Using w2dynamics and PBEsol+DMFT, we obtained the quasiparticle mass enhancement and maximum lasting d-shell moment of 11 crystals that contain lanthanum, listed in the table that follows. Structural relaxation was carried out separately, with r2SCAN, ahead of these calculations. DMFT describes the paramagnet at 600 K.

| crystal | structure | mass enhancement | max. lasting moment of a d shell (μB) |
|---|---|---|---|
| La2CuO4 | I4/mmm | 1.449 | 0.151 |
| LaCuO3 | cubic perovskite | 1.297 | 0.094 |
| LaCuO3 | R-3c | 1.315 | 0.103 |
| LaNiO3 | R-3c | 2.634 | 0.544 |
| LaFeCo | Imma | 3.756 | 1.964 |
| SrLaNb2O6 | I-42m | 1.281 | 0.287 |
| LaTiO3 | Pnma | 1.791 | 0.418 |
| LaYTi2O6 | P4/mmm | 1.284 | 0.178 |
| LaRhSi | P2_13 | 1.028 | 0.034 |
| La4Ni3O8 | I4/mmm | 3.321 | 0.485 |
| SrLaTi2O6 | I-42m | 1.378 | 0.188 |

On the whole, the quasiparticle mass enhancement rises with the maximum lasting d-shell moment. One exception is given by SrLaNb2O6 and La2CuO4: the maximum lasting d-shell moment is larger for SrLaNb2O6 (0.287 μB) than for La2CuO4 (0.151 μB), while the quasiparticle mass enhancement is smaller for SrLaNb2O6 (1.281) than for La2CuO4 (1.449). LaYTi2O6 and LaCuO3 (R-3c) form a further exception. At 0.178 μB, LaYTi2O6 has a larger maximum lasting d-shell moment than LaCuO3 (R-3c), which reaches 0.103 μB. Its quasiparticle mass enhancement, however, is smaller than that of LaCuO3 (R-3c), with 1.284 against 1.315. At the top end of the quasiparticle mass enhancement values sits LaFeCo with 3.756. At the bottom end is LaRhSi with 1.028.

These results say nothing about whether every crystal here can be made. Some are known only from calculations.